The following 9 crystals of space group Cmc2_1 were calculated with PBE. The program was VASP. The table shows their density and band gap. It is usual for PBE to give band gaps smaller than the measured ones.

| crystal | density (g/cm³) | band gap (eV) |
|---|---|---|
| LiSi2N3 | 2.94 | 5.1 |
| BaZnF4 | 4.93 | 4.5 |
| Zr3N2O3 | 4.98 | 2.8 |
| SrMgH4 | 2.56 | 2.7 |
| ZnCd2S3 | 4.47 | 1.3 |
| Cs2Se3 | 4.09 | 0.8 |
| LaTaSe4 | 6.57 | 0.0 |
| TiTaO4 | 6.37 | 0.0 |
| RuMoN2 | 9.28 | 0.0 |

Crystals with a higher density tend to have a smaller band gap. The rule is not strict. Not every pair follows this. Zr3N2O3 has a density of 4.98 g/cm³, and Cs2Se3 one of 4.09 g/cm³. The band gap of Zr3N2O3 is larger, however, at 2.8 eV compared with 0.8 eV. The density spans a range from 2.56 g/cm³ for SrMgH4 to 9.28 g/cm³ for RuMoN2.